### Crystals that contain carbon: Fermi velocities

For 21 crystals that contain carbon, Fermi velocities were computed at the rSCAN level with VASP, as listed below. Before the calculations, each structure was relaxed using PBEsol. The mean atomic mass is not a calculated result. It follows from the formula.

```
crystal         mean atomic mass (u)  mean Fermi velocity (×10⁵ m/s)
TaNbCN (R3m)                      75                           8.228
GeSiC2 (Pmm2)                     31                           7.959
ZrTaCN (R3m)                      75                           7.836
TaNbC2 (R-3m)                     74                           7.773
TaWCN (R3m)                       98                           7.061
GeSnSeC (R3m)                     71                           6.997
Pb3C (P-4m2)                     158                           6.955
TiSiC2 (Pmm2)                     25                           5.263
LaYCF (R3m)                       65                           5.107
TaCrC2 (R-3m)                     64                           5.088
TaVCN (R3m)                       64                           4.816
ZrGeSnC (Pmm2)                    74                           4.733
TaNbCN (P3m1)                     75                           4.674
LaPrCF (R3m)                      78                           4.557
HfWSiC (R3m)                     101                           4.072
HfCrCN (R3m)                      64                           4.019
TiSiSnC (Pmm2)                    52                           3.777
HfWCN (P3m1)                      97                           3.682
TaSiC2 (P3m1)                     58                           3.382
HfSiSnC (P3m1)                    84                           3.023
V2SiC (R-3m)                      35                           2.897
```

The Fermi velocity is highest for TaNbCN (R3m) at 8.228 ×10⁵ m/s and lowest for V2SiC at 2.897 ×10⁵ m/s. Knowing the Fermi velocity of an entry says little about its mean atomic mass in this table. For the remaining entries the mean Fermi velocity is 5.712 ×10⁵ m/s, against 3.699 ×10⁵ m/s for the 4 that contain hafnium.